# Table of mean nearest-neighbour distance and density for crystals of space group Cmc2_1

Below, the mean nearest-neighbour distance and density are listed for 11 crystals of space group Cmc2_1. These values were obtained from calculations with SevenNet-0 in SevenNet. The mean atomic mass in the table was not calculated but follows from the formula of each crystal.

| crystal | mean atomic mass (u) | mean nearest-neighbour distance (Å) | density (g/cm³) |
|---|---|---|---|
| ZnCd2Te3 | 112 | 2.749 | 5.479 |
| Co3Ru | 69 | 2.476 | 9.973 |
| Zn2CdS3 | 57 | 2.397 | 4.261 |
| WP2 | 82 | 2.282 | 9.076 |
| BaZnF4 | 46 | 2.145 | 4.897 |
| AlIn2N3 | 50 | 2.042 | 5.882 |
| Mg3Hf2O7 | 45 | 2.042 | 6.498 |
| Mg3Zr2O7 | 31 | 2.041 | 4.330 |
| Mg2SbN3 | 35 | 2.033 | 4.198 |
| Mg3Ti2O7 | 23 | 1.946 | 3.735 |
| Si2P2O | 27 | 1.921 | 2.332 |

The mean nearest-neighbour distance is largest for ZnCd2Te3 (2.749 Å) and smallest for Si2P2O (1.921 Å). Where the mean nearest-neighbour distance is larger, the mean atomic mass is mostly higher too. Against this tendency, Co3Ru has a larger mean nearest-neighbour distance than WP2 (2.476 Å against 2.282 Å) and still a lower mean atomic mass (69 u against 82 u). When one element is exchanged for heavier members of the same group, as in Mg3Ti2O7 1.946 Å, Mg3Zr2O7 2.041 Å, Mg3Hf2O7 2.042 Å, the mean nearest-neighbour distance rises at each step.